Calculations with DSH in VASP 6.6.1 give the band gaps of 7 crystals that contain carbon, collected in the table below. The structures themselves come from an earlier relaxation with HSE06+D3. Mean atomic mass comes straight from the formula rather than from the calculations.

| crystal | band gap (eV) | mean atomic mass (u) |
|---|---|---|
| CSO (R3m) | 8.74 | 20 |
| CO2 (rutile) | 12.00 | 15 |
| HC4NCl (P-1) | 3.15 | 14 |
| TeCO (R3m) | 5.57 | 52 |
| SeCO (R3m) | 7.51 | 36 |
| CF4 (C2/c) | 17.57 | 18 |
| CS2 (Cmce) | 5.98 | 25 |

CF4 tops the list for band gap with 17.57 eV, while HC4NCl comes last with 3.15 eV. No clear pattern links band gap and mean atomic mass among these crystals.